### Results for crystals of space group Imm2 that contain phosphorus: Debye temperature, Young's modulus and mean nearest-neighbour distance

Below are 9 crystals of space group Imm2 that contain phosphorus. Their Debye temperature, Young's modulus and mean nearest-neighbour distance come from calculations with PBEsol, run in VASP. One column needs no calculation at all. The mean atomic mass comes straight from the chemical formula.

```
crystal     elastic Debye temperature (K)  Young's modulus (GPa)  mean atomic mass (u)  mean nearest-neighbour distance (Å)
In3As2P                             253.8                   72.9                 87.55                               2.5783
Al2GaSb2P                           315.4                   85.6                 66.36                               2.4709
Al2InAsP2                           377.4                   97.3                 50.94                               2.4228
Al3As2P                             419.8                  105.4                 43.63                               2.4011
Ga3As2P                             361.9                  115.3                 65.00                               2.3877
Al2Ga2InP5                          420.7                  113.6                 46.31                               2.3827
Al2GaP3                             489.7                  121.4                 36.10                               2.3621
In2BAsP2                            359.1                  113.0                 62.89                               2.1883
Na3PN2O6                            300.7                   27.5                 18.66                               1.6114
```

Of all the crystals here, Al2GaP3 has the highest Young's modulus, with 121.4 GPa. The lowest Young's modulus is found for Na3PN2O6, with 27.5 GPa. The Debye temperature and the Young's modulus tend to move together. A crystal with a higher Debye temperature usually has a higher Young's modulus as well. Al2InAsP2 and In2BAsP2 go against this tendency. Al2InAsP2 has the higher Debye temperature of the two (377.4 K and 359.1 K), but its Young's modulus of 97.3 GPa is lower than that of In2BAsP2, which is 113.0 GPa. Al3As2P and Ga3As2P also go against the tendency. With 419.8 K, the Debye temperature of Al3As2P is higher than the 361.9 K of Ga3As2P. Its Young's modulus, however, is lower, at 105.4 GPa compared with 115.3 GPa.

It is worth remembering that some of these crystals exist only on paper. Calculations of this kind cannot show whether all of them can be made.